The table below gives the formation energy and mean nearest-neighbour distance of 13 crystals that contain tin, calculated with SevenNet-l3i5 in SevenNet 0.13.0. The mean atomic mass requires no calculation, being determined by the formula.

<table>
<tr><th>crystal</th><th>mean atomic mass (u)</th><th>formation energy (eV/atom)</th><th>mean nearest-neighbour distance (Å)</th></tr>
<tr><td>SrCaHfSnO6 (F-43m)</td><td>52.09</td><td>-2.73</td><td>2.22</td></tr>
<tr><td>Sr2TiSnO6 (P4mm)</td><td>43.78</td><td>-2.66</td><td>2.11</td></tr>
<tr><td>BaZrNbSnO6 (F-43m)</td><td>53.62</td><td>-2.53</td><td>2.24</td></tr>
<tr><td>SrAl2SnO6 (P4/mmm)</td><td>35.63</td><td>-2.25</td><td>2.02</td></tr>
<tr><td>Sc2CdSnO6 (P-6m2)</td><td>41.70</td><td>-2.21</td><td>2.07</td></tr>
<tr><td>Sr2CaSn3O9 (P4/mmm)</td><td>47.70</td><td>-2.14</td><td>2.21</td></tr>
<tr><td>Ti2GeSnO6 (Fm-3m)</td><td>38.31</td><td>-2.06</td><td>2.12</td></tr>
<tr><td>SnSiO4 (P-42_1m)</td><td>35.13</td><td>-2.01</td><td>1.85</td></tr>
<tr><td>HfSnPb2O6 (R3m)</td><td>80.76</td><td>-1.98</td><td>2.14</td></tr>
<tr><td>ZnAg2SnS4 (Ama2)</td><td>66.01</td><td>-0.38</td><td>2.42</td></tr>
<tr><td>MgSnAs2 (P3m1)</td><td>73.21</td><td>-0.28</td><td>2.62</td></tr>
<tr><td>NiCu2PdSn4 (P-3m1)</td><td>95.88</td><td>-0.21</td><td>2.61</td></tr>
<tr><td>SiSn (CsCl type)</td><td>73.40</td><td>0.45</td><td>3.03</td></tr>
</table>

The mean nearest-neighbour distance ranges from 1.85 Å for SnSiO4 to 3.03 Å for SiSn. Crystals with a larger mean nearest-neighbour distance tend to have a higher mean atomic mass as well. One departure from the tendency involves BaZrNbSnO6 and HfSnPb2O6. Although BaZrNbSnO6 has the larger mean nearest-neighbour distance of the two, at 2.24 Å against 2.14 Å, its mean atomic mass of 53.62 u is lower than the 80.76 u of HfSnPb2O6. Another exception is found for SiSn and NiCu2PdSn4. Of the two, SiSn has the larger mean nearest-neighbour distance, at 3.03 Å against 2.61 Å, but its mean atomic mass (73.40 u) is lower than that of NiCu2PdSn4 (95.88 u). The mean nearest-neighbour distance of Ti2GeSnO6, 2.12 Å, is close to that of HfSnPb2O6, 2.14 Å. Their mean atomic masses, however, are 38.31 u and 80.76 u.